# Calculated longitudinal speed of sound and shear modulus for crystals of two elements

For 18 crystals of two elements I computed the longitudinal speed of sound and shear modulus using LDA as implemented in GPAW 26.7.0. The values are collected below.

```
crystal     structure  longitudinal speed of sound (km/s)  shear modulus (GPa)
TaC         rock salt                                 6.7               239.76
YB2            P6/mmm                                 8.7               167.45
OsAs2            Pnnm                                 5.7               133.62
FeAs2            Pnnm                                 6.6               130.63
TaPt             Pmma                                 4.7               125.92
RuAs2            Pnnm                                 6.3               119.88
RuSi            P2_13                                 6.8               111.35
HfNi2     cubic Laves                                 5.2                96.47
NbRh           P4/mmm                                 5.9                93.40
ScAs        rock salt                                 5.9                60.77
GeS               R3m                                 5.1                44.72
Al2Pt    antifluorite                                 5.0                42.93
ZnS       zinc blende                                 5.6                37.83
ScAg        CsCl type                                 4.7                35.27
Li2Pt          P6/mmm                                 3.7                34.37
SnTe        rock salt                                 3.7                33.17
Ga2Pd    antifluorite                                 4.3                21.71
CdSe      zinc blende                                 3.7                16.76
```

Crystals with a higher longitudinal speed of sound mostly have a higher shear modulus as well, though not without exceptions. Compare ScAs with TaPt: the first has the higher longitudinal speed of sound (5.9 km/s against 4.7 km/s) and still the lower shear modulus (60.77 GPa against 125.92 GPa). A further exception appears when I compare RuSi with OsAs2. RuSi has the higher longitudinal speed of sound of the two, 6.8 km/s against 5.7 km/s, yet the shear modulus of RuSi is lower, with 111.35 GPa against 133.62 GPa for OsAs2. TaC and FeAs2 have nearly the same longitudinal speed of sound (6.7 km/s and 6.6 km/s), but clearly different values of shear modulus: 239.76 GPa and 130.63 GPa. In this set the shear modulus is lowest for CdSe (16.76 GPa) and highest for TaC (239.76 GPa).